### Crystals that contain silicon: density of states near the Fermi level and formation energy

Values of density of states near the Fermi level and formation energy for 19 crystals that contain silicon are given below. They were computed with CP2K using PBE.

| crystal | DOS within 0.2 eV of the Fermi level (states/eV per atom) | formation energy (eV/atom) |
|---|---|---|
| CoPt2IrSi4 (Pm) | 0.190 | -0.67 |
| ZrTi2WSi4 (Pm) | 0.536 | -0.58 |
| NiPd2IrSi4 (Pm) | 0.241 | -0.54 |
| MoSi2 (I4/mmm) | 0.086 | -0.44 |
| Ni3PtSi4 (P4mm) | 0.299 | -0.42 |
| CoPtSiGe (Pmc2_1) | 0.243 | -0.42 |
| Hf4ZnSi (I422) | 1.025 | -0.42 |
| CoPt2Si6 (P-3m1) | 0.184 | -0.40 |
| NbNiSi2 (I-4m2) | 0.414 | -0.38 |
| CoNiSiGe (Pmn2_1) | 0.378 | -0.32 |
| Ta2PtWSi4 (Pm) | 0.586 | -0.21 |
| Ti2SiPb (Pmn2_1) | 0.558 | -0.14 |
| TiSi (P6_3/mmc) | 0.276 | -0.08 |
| WSiGe (Cmcm) | 0.175 | -0.07 |
| Li2CdSi2Sn (R3m) | 0.163 | -0.05 |
| TaVSi2 (R-3m) | 0.778 | -0.03 |
| Al3SiB5 (Amm2) | 0.182 | 0.16 |
| Si4SnPbC4 (P3m1) | 0.181 | 0.32 |
| Si3C (P2_1/m) | 0.144 | 0.65 |

Among the crystals listed, formation energy is highest for Si3C and lowest for CoPt2IrSi4, with 0.65 eV/atom and -0.67 eV/atom respectively. There is no evident relation between density of states near the Fermi level and formation energy among these crystals. Density of states near the Fermi level is almost equal for CoPt2Si6 (0.184 states/eV per atom) and Si4SnPbC4 (0.181 states/eV per atom), whereas formation energy is -0.40 eV/atom and 0.32 eV/atom respectively. For the 4 entries that contain cobalt, the mean formation energy is -0.45 eV/atom. It is -0.15 eV/atom for all other entries.